This entry collects calculated values of the mean nearest-neighbour distance and band gap for 12 films that contain oxygen. All calculations were carried out in VASP at the PBEsol level.

<table>
<tr><th>crystal</th><th>crystal structure</th><th>film</th><th>mean nearest-neighbour distance (Å)</th><th>band gap (eV)</th></tr>
<tr><td>NaNiO2(100)</td><td>C2/m</td><td>10.0 Å</td><td>1.970</td><td>0.00</td></tr>
<tr><td>WO2(001)</td><td>rutile</td><td>5.3 Å</td><td>1.907</td><td>0.00</td></tr>
<tr><td>NbVO4(100)</td><td>P-42_1m</td><td>9.4 Å</td><td>1.897</td><td>0.00</td></tr>
<tr><td>SnO2(100)</td><td>Pbcn</td><td>9.5 Å</td><td>2.019</td><td>1.17</td></tr>
<tr><td>SrHf2PbO6(100)</td><td>I-42m</td><td>8.6 Å</td><td>2.108</td><td>2.92</td></tr>
<tr><td>CaLi2SiO4(100)</td><td>I-42m</td><td>5.0 Å</td><td>1.778</td><td>3.56</td></tr>
<tr><td>ZrTiO4(100)</td><td>C2/m</td><td>6.1 Å</td><td>1.895</td><td>3.63</td></tr>
<tr><td>Si2N2O(110)</td><td>Cmc2_1</td><td>18.8 Å</td><td>1.663</td><td>3.77</td></tr>
<tr><td>LaMg2TaO6(11-20)</td><td>R-3</td><td>11.1 Å</td><td>2.006</td><td>3.80</td></tr>
<tr><td>Li4SiGeO6(010)</td><td>Cm</td><td>9.5 Å</td><td>1.745</td><td>4.14</td></tr>
<tr><td>BeO(001)</td><td>P4_2/mnm</td><td>13.4 Å</td><td>1.594</td><td>5.53</td></tr>
<tr><td>SiO2(100)</td><td>P4_12_12</td><td>7.6 Å</td><td>1.624</td><td>5.63</td></tr>
</table>

With 2.108 Å, SrHf2PbO6(100) shows the largest mean nearest-neighbour distance of the set, while BeO(001), with 1.594 Å, shows the smallest. Crystals with a larger band gap tend, on the whole, to have a smaller mean nearest-neighbour distance. An exception is SrHf2PbO6(100) compared with NaNiO2(100): its band gap is larger, 2.92 eV against 0.00 eV, yet its mean nearest-neighbour distance, 2.108 Å, is larger than the 1.970 Å of NaNiO2(100). A similar band gap does not imply a similar mean nearest-neighbour distance: Si2N2O(110) and LaMg2TaO6(11-20), at 3.77 eV and 3.80 eV, have mean nearest-neighbour distance values of 1.663 Å and 2.006 Å.